For 12 crystals of space group Cm, the volume per atom and density were calculated with PET-OMat-S. The calculations were run in UPET 0.3.1, and the results are collected in the table. The mean atomic mass is derived from the formula of each crystal rather than calculated.

```
crystal,mean atomic mass (u),volume per atom (Å³),density (g/cm³)
Au3SiSn3,139.30,23.45,9.9
Ta2NbW3C6,89.87,11.07,13.5
Zn2Cd9HgS12,71.99,25.16,4.8
Zn4Be2Te2Se3S,66.98,22.81,4.9
Hf2Ti2NbN5,61.57,10.82,9.5
LaLuY2O6,58.77,14.31,6.8
Al5Ni2Cu2Ir,57.16,13.84,6.9
YGaIn2N4,55.54,15.53,5.9
LaY3O6,50.16,14.58,5.7
AlIn2BP4,48.92,20.76,3.9
Al4Ga4As3P5,47.90,21.87,3.6
Al5InAs2N4,37.97,14.97,4.2
```

Among the listed crystals, the density is highest for Ta2NbW3C6, at 13.5 g/cm³, and lowest for Al4Ga4As3P5, at 3.6 g/cm³. When the crystals are compared by density, those with the higher values are mostly found to have a higher mean atomic mass too. Al5Ni2Cu2Ir and Zn2Cd9HgS12 go against this. Although the density of Al5Ni2Cu2Ir (6.9 g/cm³) is higher than that of Zn2Cd9HgS12 (4.8 g/cm³), a lower mean atomic mass is obtained for Al5Ni2Cu2Ir: 57.16 u against 71.99 u. Although the atoms of Zn2Cd9HgS12 are heavier on average, Zn2Cd9HgS12 has the lower density. The explanation lies in the volume per atom, which is 25.16 Å³ for Zn2Cd9HgS12 and 13.84 Å³ for Al5Ni2Cu2Ir. Density being mass per volume, the extra room more than makes up for the higher mass. The tendency is also broken by LaLuY2O6 and Zn4Be2Te2Se3S. With 6.8 g/cm³, the density of LaLuY2O6 is higher than the 4.9 g/cm³ of Zn4Be2Te2Se3S, whereas its mean atomic mass of 58.77 u is lower than the 66.98 u of Zn4Be2Te2Se3S. Why Zn4Be2Te2Se3S is the less dense of the two, despite its heavier atoms, is explained by the room they occupy. Its volume per atom is 22.81 Å³, compared with 14.31 Å³ for LaLuY2O6. Density is mean atomic mass over volume per atom, so the volume difference decides the result.